Listed below are 8 films that contain nitrogen together with their ionisation energy and electron affinity. The values come from optB88-vdW calculations performed in VASP. The geometries were taken from an earlier relaxation performed with PBEsol.

| crystal | crystal structure | film | ionisation energy (eV) | electron affinity (eV) |
|---|---|---|---|---|
| Al3B5Sb2N10(11-20) | – | 7 Å, Sb at the surface | 5.1 | 3.04 |
| AlBN2(010) | Cm | 6.8 Å | 4.9 | 3.10 |
| Sc2InN3(001) | Immm | 9.6 Å | 4.1 | 3.41 |
| Sc5InN6(100) | C2/m | 14.3 Å | 3.8 | 3.61 |
| Al3B5As2N10(11-20) | – | 7 Å, As at the surface | 5.8 | 3.66 |
| GaAlN2(110) | P4/mmm | 16.6 Å | 4.6 | 3.80 |
| ScInN2(001) | I4_1/amd | 9.1 Å | 4.1 | 3.88 |
| B2PN(11-20) | R3m | 8.7 Å | 5.1 | 4.74 |

Among the crystals listed, Al3B5As2N10(11-20) has the highest ionisation energy, at 5.8 eV, while Sc5InN6(100) has the lowest, at 3.8 eV. Within this table, knowing the ionisation energy of a crystal gives little indication of its electron affinity.